The table lists the densities of states at the Fermi level of 8 crystals of three elements, calculated with rVV10 in VASP 6.6.1. Each structure had first been relaxed with PBE. The mean atomic mass column follows directly from each formula and was not calculated.

| crystal | structure | mean atomic mass (u) | DOS at the Fermi level (states/eV per atom) |
|---|---|---|---|
| Ni6Si2B | P-62m | 47 | 0.47 |
| Ni6Sn2B | P-62m | 67 | 0.49 |
| TaSiC2 | P-4m2 | 58 | 0.51 |
| Ni6Pb2B | P-62m | 86 | 0.53 |
| VSiC2 | P-4m2 | 26 | 0.61 |
| Ga2Ni6B | P-62m | 56 | 0.67 |
| NbSiC2 | P-4m2 | 36 | 0.67 |
| WSiC2 | P-4m2 | 59 | 0.70 |

The mean atomic mass does not follow the density of states at the Fermi level in any clear way here. Crystals that contain boron (4 in the table) average 0.54 states/eV per atom in density of states at the Fermi level, and the rest 0.62 states/eV per atom.